**Crystals that contain germanium: effective electron mass, band gap and effective hole mass**

For 6 crystals that contain germanium, effective electron mass, band gap and effective hole mass were calculated with RPBE using VASP 6.6.1. The results are tabulated below. The crystal structures were relaxed beforehand with PBE.

```
crystal,structure,electron mass (mₑ),band gap (eV),hole mass (mₑ)
Li2Be2GeS,P4mm,0.567,0.487,0.47
SiGe5N8,R-3m,0.214,2.111,0.79
Mg4Ti2SiGeO12,R3,1.596,3.273,1.63
Cd4SiGeSn2O12,R-3,0.169,0.955,2.18
ZrHfGe2O8,I-4m2,0.490,4.059,2.50
ZrHfSiGeO8,I-4m2,0.774,4.662,2.92
```

Where the band gap is larger, the effective hole mass is mostly larger as well. SiGe5N8 departs from this. Its band gap is larger than that of Cd4SiGeSn2O12 (2.111 eV against 0.955 eV), yet its effective hole mass is smaller (0.79 mₑ against 2.18 mₑ). The band gap is largest for ZrHfSiGeO8, at 4.662 eV, and smallest for Li2Be2GeS, at 0.487 eV.